Crystals of space group Pmm2: calculated formation energy and minimum direct gap

For 16 crystals of space group Pmm2 I calculated the formation energy and minimum direct gap with r2SCAN, using the unnamed code. The results are in the table.

| crystal | formation energy (eV/atom) | minimum direct gap (eV) |
|---|---|---|
| Al2B4AsP5 | -0.30 | 0.37 |
| ZnHgSeS | -0.56 | 0.51 |
| GaIn5AsP5 | -0.38 | 0.89 |
| Zr2CdPbS6 | -1.15 | 1.33 |
| W3TeO12 | -1.93 | 1.79 |
| MgZn2Te3 | -0.71 | 1.99 |
| TaAlPb2O6 | -2.42 | 2.06 |
| Cs2Pb2Br3Cl3 | -1.68 | 2.23 |
| ZrTiGe2O6 | -2.35 | 2.47 |
| ZrHf2TiO8 | -3.57 | 2.71 |
| ZrSn2Pb3O9 | -1.95 | 2.73 |
| KLaSn2O6 | -2.37 | 2.86 |
| MgZn2S3 | -1.21 | 3.00 |
| Ba2TiSnO6 | -2.94 | 3.15 |
| ZrHf2SnO8 | -3.23 | 3.23 |
| Cs2Ca2Br3Cl3 | -2.49 | 5.43 |

There was a general tendency for a higher formation energy to go with a smaller minimum direct gap. MgZn2S3 and TaAlPb2O6 did not fit this. The formation energy of MgZn2S3 was higher (-1.21 eV/atom against -2.42 eV/atom), but its minimum direct gap was larger, 3.00 eV against 2.06 eV.